### Computed Fermi velocity, density of states near the Fermi level and volume per atom of crystals of space group R-3m

For 9 crystals of space group R-3m, the Fermi velocity, density of states near the Fermi level and volume per atom given below were calculated with MS2 using VASP. Unlike the other columns, the mean atomic mass comes directly from the formula, not from the calculations.

```
crystal	mean atomic mass (u)	mean Fermi velocity (×10⁵ m/s)	DOS within 0.2 eV of the Fermi level (states/eV per atom)	volume per atom (Å³)
PdPt	151	3.67	1.7	14.68
Ag	108	12.98	0.3	16.86
AgRu	104	3.77	1.3	14.85
Hf2CN	96	9.28	0.2	11.83
FePd	81	4.17	0.8	13.46
AlRu	64	4.75	0.7	13.78
FeNi	57	3.74	0.9	10.88
Zr2CN	52	8.41	0.2	12.48
Ca2N	31	4.69	0.3	24.22
```

The mean atomic mass and the volume per atom vary here without a clear connection. Ca2N has the largest volume per atom in the table, 24.22 Å³, and FeNi the smallest, 10.88 Å³.